Calculated maximum atomic spin moments of crystals that contain selenium

We calculated the maximum atomic spin moments of 9 crystals that contain selenium with PBE, using SIESTA, and the results are given below. Structural relaxation had been done separately, with rev-vdW-DF2. The mean atomic mass came from the formula, not from the calculations.

| crystal | structure | max. spin moment of an atom (μB) | mean atomic mass (u) |
|---|---|---|---|
| MnWSe2S2 | P3m1 | 1.520 | 76.81 |
| FeCuTeSe | Pmm2 | 3.072 | 81.49 |
| VCrTe2Se2 | P-6m2 | 1.642 | 86.01 |
| VWSe2S2 | P3m1 | 0.884 | 76.14 |
| VCuTeSe | Pmm2 | 0.793 | 80.26 |
| CrAgP2Se6 | C2 | 3.098 | 69.56 |
| ReSnSe2S2 | P3m1 | 0.793 | 87.83 |
| MnCuTeSe | Pmm2 | 3.663 | 81.26 |
| MnFeSe2 | P-4m2 | 2.040 | 67.18 |

In this set, the mean atomic mass did not follow the maximum atomic spin moment in any recognisable pattern. The mean maximum atomic spin moment was 1.066 μB for the 3 crystals that contain sulfur, against 2.385 μB for the rest.